## Computed defect formation energy and maximum gap near the Fermi level of point defects in crystals that contain gallium

This table holds defect formation energy and maximum gap near the Fermi level of 18 point defects in crystals that contain gallium. None of it is measured. I calculated everything with PBEsol in VASP 6.6.1.

| crystal | crystal structure | defect | defect formation energy (eV) | max. gap near the Fermi level (eV) |
|---|---|---|---|---|
| GaAlAs2 | Cm | As vacancy (site 1 of 8), cell of 31 atoms | 3.17 | 0.2 |
| YGaN2 | P-4m2 | Y vacancy, cell of 31 atoms | 7.76 | 0.2 |
| AlGa2P3 | P3m1 | P-on-Al antisite (site 2 of 2), cell of 36 atoms | 2.83 | 0.3 |
| Ga2In2AsP3 | R3m | P-on-As antisite, cell of 32 atoms | −0.21 | 0.3 |
| Al2Ga4SbP5 | Cm | Ga vacancy (site 2 of 4), cell of 23 atoms | 3.64 | 0.5 |
| Al4GaAs5 | Imm2 | As vacancy (next to 2 Al and 2 Ga), cell of 29 atoms | 3.61 | 0.5 |
| Al4GaSb5 | R3m | Ga vacancy, cell of 39 atoms | 2.20 | 0.6 |
| AlGa2As3 | Imm2 | Ga vacancy, cell of 29 atoms | 3.56 | 0.8 |
| GaIn2P3 | Imm2 | In-on-Ga antisite, cell of 30 atoms | 0.40 | 0.9 |
| Al2Ga4As3P3 | Pm | Al-on-Ga antisite (next to 2 As and 2 P), cell of 24 atoms | −0.29 | 1.1 |
| Ga3InP4 | P-43m | O interstitial, cell of 33 atoms | −1.41 | 1.2 |
| Al2Ga3P5 | R3m | Al-on-Ga antisite (site 1 of 3), cell of 30 atoms | −0.33 | 1.4 |
| Ga8Se5S3 | – | Ga vacancy (site 1 of 8), sheet, cell of 31 atoms | 2.61 | 1.6 |
| AlGaB4N6 | Pm | F interstitial, cell of 25 atoms | 2.77 | 2.5 |
| AlGa2N3 | Imm2 | Al-on-Ga antisite, cell of 30 atoms | −1.74 | 2.6 |
| Mg2Ga3InO8 | R-3m | Mg vacancy, cell of 27 atoms | 8.87 | 2.6 |
| Al2Ga2GeO8 | Cm | Ga vacancy (4-fold site), cell of 25 atoms | 9.50 | 2.8 |
| Sc2Ga2SiO8 | C2/m | Ga-on-Sc antisite, cell of 39 atoms | 3.78 | 3.2 |

The defect formation energy does not track the maximum gap near the Fermi level here, as far as I can see. Averaged over the 3 crystals that contain oxygen, the defect formation energy is 7.38 eV. For the others it is 1.90 eV. Of all entries, the Ga vacancy in Al2Ga2GeO8 has the highest defect formation energy (9.50 eV) and the Al-on-Ga antisite in AlGa2N3 the lowest (−1.74 eV). All defects here are neutral. Their energies refer to exchange of atoms with the pure elements.